This table holds calculated density and mean nearest-neighbour distance for 13 crystals of three elements. The method was MACE-MPA-0, and the program was MACE. Mean atomic masses come from the formulas, not from the calculations.

```
crystal            mean atomic mass (u)  density (g/cm³)  mean nearest-neighbour distance (Å)
Mg3ZnS4 (P3m1)                    33.32              2.5                                 2.42
IrWO4 (I4_1md)                    73.34             10.5                                 2.01
Si2Ge2Sn (Cm)                     64.03              4.4                                 2.45
Al3As2P (Cmc2_1)                  43.63              3.2                                 2.41
NaMo6Se8 (R-3)                    82.03              6.3                                 2.57
FeIr3Sn4 (R3)                    138.42             13.2                                 2.71
ZrCu2Au (Heusler)                103.82             10.9                                 2.74
VBC (P-6m2)                       24.59              5.5                                 1.85
PdPt3Sb8 (R-3)                   138.81              9.8                                 2.71
BaHfS3 (P4mm)                     82.40              5.5                                 2.70
NiPb2N2 (I4/mmm)                 100.22              9.9                                 2.02
Cr2CuS4 (spinel)                  42.25              4.1                                 2.32
GaB2As3 (Cmc2_1)                  52.68              5.3                                 2.15
```

Of all entries, FeIr3Sn4 has the highest density (13.2 g/cm³) and Mg3ZnS4 the lowest (2.5 g/cm³). As a rule, though not in every case, the crystals with a higher mean atomic mass also have a higher density.

Al3As2P and VBC go against this tendency. The mean atomic mass of Al3As2P is 43.63 u and that of VBC is 24.59 u, but the density of Al3As2P, 3.2 g/cm³, is lower than that of VBC, 5.5 g/cm³. The lower density of Al3As2P compared with VBC, despite heavier atoms, comes from a larger volume per atom: 22.60 Å³ against 7.43 Å³. Mean density: 4.0 g/cm³ for the 3 crystals that contain sulfur, 7.9 g/cm³ for the others.